### Density of states near the Fermi level and volume per atom for a set of crystals that contain calcium

For 8 crystals that contain calcium I computed density of states near the Fermi level and volume per atom at the WC level in GPAW. The table gives the values.

```
crystal     structure  DOS within 0.2 eV of the Fermi level (states/eV per atom)  volume per atom (Å³)
CaBe2Ge2       P4/nmm                                                       0.13                  15.7
CaCuO2         P4/mmm                                                       0.18                  11.6
CaCu5          P6/mmm                                                       0.42                  14.7
CaFe2As2       I4/mmm                                                       0.52                  16.0
CaPbBi2        P4/mmm                                                       0.59                  29.6
CaPt5          P6/mmm                                                       0.61                  18.0
CaPd5          P6/mmm                                                       0.88                  17.7
CaIr2     cubic Laves                                                       0.96                  17.6
```

The volume per atom and the density of states near the Fermi level tend to rise together: a larger volume per atom usually comes with a higher density of states near the Fermi level. This does not hold for CaPbBi2 and CaIr2. Although CaPbBi2 has the larger volume per atom (29.6 Å³ against 17.6 Å³), its density of states near the Fermi level of 0.59 states/eV per atom is lower than that of CaIr2, 0.96 states/eV per atom. A pair with similar volume per atom but distinct density of states near the Fermi level is CaBe2Ge2 (15.7 Å³, 0.13 states/eV per atom) and CaFe2As2 (16.0 Å³, 0.52 states/eV per atom). The largest value of volume per atom in this set, 29.6 Å³, is that of CaPbBi2. The smallest, 11.6 Å³, is that of CaCuO2.